The band gaps of crystals that contain oxygen

For 7 crystals that contain oxygen we have calculated the band gaps with LDA, using VASP, and the results are collected in the following table. The geometries entering these calculations come from a prior relaxation with PBEsol. The column for the mean atomic mass requires no calculation, as it is given by the formula of each crystal.

| crystal | band gap (eV) | mean atomic mass (u) |
|---|---|---|
| CdSO3 (P2_1/m) | 2.44 | 38.49 |
| ZrHfTi2O8 (Amm2) | 2.30 | 41.12 |
| TiSn3O8 (Pmmm) | 0.84 | 44.33 |
| MnO (R-3m) | 0.67 | 35.47 |
| LiBiO3 (P2_1/c) | 0.57 | 52.78 |
| IrWO4 (P-42_1m) | 0.00 | 73.34 |
| Sr2TaRuO6 (P4/mmm) | 0.00 | 55.33 |

In most cases, a crystal with a higher mean atomic mass has a smaller band gap, though this should be read as a tendency rather than a strict rule. The tendency does not hold for ZrHfTi2O8 and MnO. With a higher mean atomic mass (41.12 u against 35.47 u), ZrHfTi2O8 still has a larger band gap (2.30 eV against 0.67 eV).